**The electron affinity, minimum direct gap and mean nearest-neighbour distance of films with (10-10) faces that contain sulfur as calculated**

Calculations with PBE in the unnamed plane-wave code supply the electron affinity, minimum direct gap and mean nearest-neighbour distance of 7 films with (10-10) faces that contain sulfur, and the table collects the results.

```
crystal               crystal structure                   film  electron affinity (eV)  minimum direct gap (eV)  mean nearest-neighbour distance (Å)
Mg6Te2SeS3(10-10)                  P31m                  6.4 Å                     3.2                    2.652                                 2.48
ZnS(10-10)                       P6_3mc                  6.7 Å                     3.8                    2.142                                 2.26
Zn3Cd3TeSe3S2(10-10)               P31m                 12.6 Å                     4.2                    1.520                                 2.45
Mg2TeS(10-10)                         –  7 Å, S at the surface                     4.0                    1.436                                 2.76
CdS(10-10)                     wurtzite                 14.6 Å                     4.6                    1.360                                 2.52
Cd6TeSe2S3(10-10)                  P31m                 13.0 Å                     4.4                    1.269                                 2.57
KBiS2(10-10)                       R-3m                  4.8 Å                     3.6                    0.522                                 2.68
```

- A general trend links the two properties, in that a larger mean nearest-neighbour distance usually comes with a smaller minimum direct gap.
- Mg2TeS(10-10) and Cd6TeSe2S3(10-10) run against this tendency. Mg2TeS(10-10) has the larger mean nearest-neighbour distance (2.76 Å against 2.57 Å), while its minimum direct gap of 1.436 eV is larger than the 1.269 eV of Cd6TeSe2S3(10-10).
- Mg2TeS(10-10) stands out with a mean nearest-neighbour distance of 2.76 Å, the largest in the table, while the mean nearest-neighbour distance of ZnS(10-10), at 2.26 Å, is the smallest.